The following table gives the minimum direct gaps of 6 crystals that contain tin, as calculated in VASP with RPBE+D3. All calculations used structures that had been relaxed beforehand with PBE+D3(BJ). Unlike the other columns, the mean atomic mass comes from the formula alone, not from the calculations.

| crystal | structure | mean atomic mass (u) | minimum direct gap (eV) |
|---|---|---|---|
| Sn2Se3S | P-3m1 | 84.40 | 0.9 |
| SnSeS | C2/m | 76.58 | 1.1 |
| Sn2SeS3 | P-3m1 | 68.76 | 1.3 |
| SnSeS | P3m1 | 76.58 | 1.4 |
| MgSn3O4 | Amm2 | 55.55 | 2.1 |
| BaSnF4 | P4/nmm | 55.34 | 3.6 |

The minimum direct gap and the mean atomic mass mostly move in opposite directions. A crystal with a larger minimum direct gap usually has a lower mean atomic mass. Compare SnSeS (P3m1) and Sn2SeS3: the minimum direct gap is larger for SnSeS (P3m1) (1.4 eV as opposed to 1.3 eV), yet the mean atomic mass of SnSeS (P3m1) is higher, at 76.58 u against 68.76 u. The minimum direct gap ranges from 0.9 eV for Sn2Se3S to 3.6 eV for BaSnF4.